The table lists the maximum atomic spin moments of 11 crystals of space group P-3m1, calculated with PBE in SIESTA. The calculations were performed on structures relaxed beforehand with PBEsol. Of the quantities in the table, the mean atomic mass alone is fixed by the formula and is not a calculated result.

| crystal | max. spin moment of an atom (μB) | mean atomic mass (u) |
|---|---|---|
| Ni5Pd | 0.7 | 66.65 |
| Co3Pd | 1.9 | 70.80 |
| MnFe2Ni9 | 3.1 | 57.91 |
| Ti4Fe2CN | 1.2 | 41.15 |
| Co5Pd | 1.8 | 66.85 |
| CdFe2SiO6 | 3.0 | 34.82 |
| LiFeS2 | 1.0 | 31.73 |
| Al2FeCo3 | 2.7 | 47.77 |
| Fe5Pd | 2.8 | 64.27 |
| MnMoP2 | 1.7 | 53.21 |
| TiCrN2 | 2.4 | 31.97 |

Mean atomic mass and maximum atomic spin moment do not appear to be related in any clear way here. Among these crystals, MnFe2Ni9 has the largest maximum atomic spin moment (3.1 μB) and Ni5Pd the smallest maximum atomic spin moment (0.7 μB).